Calculations with PBEsol in GPAW 26.7.0 supplied the surface energy and maximum atomic spin moment shown for the 8 films that contain cobalt in this table.

| crystal | crystal structure | film | surface energy (J/m²) | max. spin moment of an atom (μB) |
|---|---|---|---|---|
| Cs2ScCoBr6(10-10) | P-3m1 | 6.6 Å | 0.1 | 1.814 |
| Mn2Co2SiGe(11-20) | P-6m2 | 4.0 Å | 2.1 | 2.526 |
| CoMoSi(110) | half-Heusler | 7.8 Å | 2.1 | 0.000 |
| CoPd(100) | Pmmn | 5.3 Å | 2.2 | 2.054 |
| Co5Pt(001) | P2/m | 6.1 Å | 2.8 | 1.855 |
| Fe3Co(010) | Immm | 5.9 Å | 2.8 | 2.648 |
| Mn2AlCo(110) | F-43m | 4.0 Å | 2.8 | 3.626 |
| Fe2Co3(001) | C2/m | 11.9 Å | 3.0 | 2.692 |

Of the crystals in the table, Mn2AlCo(110) has the largest maximum atomic spin moment, at 3.626 μB, and CoMoSi(110) has the smallest, at 0.000 μB. As a rule, though with exceptions, a crystal whose maximum atomic spin moment is larger also has a higher surface energy. Not every pair follows it, however. For Mn2Co2SiGe(11-20) the maximum atomic spin moment is 2.526 μB and for Co5Pt(001) it is 1.855 μB, so Mn2Co2SiGe(11-20) has the larger maximum atomic spin moment, but its surface energy of 2.1 J/m² is lower than the 2.8 J/m² found for Co5Pt(001).